The table lists density of states near the Fermi level and density for 10 crystals that contain tantalum, calculated with PBE+D3(BJ) in VASP. The mean atomic mass is fixed by the chemical formula rather than computed.

```json
[
  {"crystal": "TaNbS4 (Cm)", "DOS within 0.2 eV of the Fermi level (states/eV per atom)": 0.753, "density (g/cm³)": 5.972, "mean atomic mass (u)": 67},
  {"crystal": "TaNbSeS3 (P3m1)", "DOS within 0.2 eV of the Fermi level (states/eV per atom)": 0.820, "density (g/cm³)": 6.391, "mean atomic mass (u)": 75},
  {"crystal": "TaSbSe2S2 (P-6m2)", "DOS within 0.2 eV of the Fermi level (states/eV per atom)": 0.599, "density (g/cm³)": 6.660, "mean atomic mass (u)": 87},
  {"crystal": "TaSnSe2S2 (P-6m2)", "DOS within 0.2 eV of the Fermi level (states/eV per atom)": 0.414, "density (g/cm³)": 6.683, "mean atomic mass (u)": 87},
  {"crystal": "TaNbH2Se6 (R3)", "DOS within 0.2 eV of the Fermi level (states/eV per atom)": 0.302, "density (g/cm³)": 6.725, "mean atomic mass (u)": 75},
  {"crystal": "TaNbTe2S2 (P-6m2)", "DOS within 0.2 eV of the Fermi level (states/eV per atom)": 0.883, "density (g/cm³)": 7.767, "mean atomic mass (u)": 99},
  {"crystal": "TaNbTe2Se2 (P3m1)", "DOS within 0.2 eV of the Fermi level (states/eV per atom)": 0.931, "density (g/cm³)": 8.083, "mean atomic mass (u)": 114},
  {"crystal": "TaWSe2S2 (Pm)", "DOS within 0.2 eV of the Fermi level (states/eV per atom)": 0.458, "density (g/cm³)": 8.376, "mean atomic mass (u)": 98},
  {"crystal": "TaPtAs2I2 (Pm)", "DOS within 0.2 eV of the Fermi level (states/eV per atom)": 0.404, "density (g/cm³)": 8.685, "mean atomic mass (u)": 130},
  {"crystal": "TaAsF (P3m1)", "DOS within 0.2 eV of the Fermi level (states/eV per atom)": 0.294, "density (g/cm³)": 9.362, "mean atomic mass (u)": 92}
]
```

- The highest density in the table belongs to TaAsF, at 9.362 g/cm³. At the other end is TaNbS4, with 5.972 g/cm³.
- Crystals with a higher density mostly have a higher mean atomic mass as well.
- The tendency does not hold for TaAsF and TaNbTe2Se2. The density of TaAsF is higher, at 9.362 g/cm³ against 8.083 g/cm³, but its mean atomic mass is lower: 92 u against 114 u.
- For TaNbTe2Se2 the volume per atom is 23.5 Å³, and for TaAsF it is 16.3 Å³. This is why TaNbTe2Se2 ends up less dense, even with the heavier atoms.
- A mean density of 6.975 g/cm³ holds for the 6 crystals that contain sulfur, compared with 8.214 g/cm³ for the others.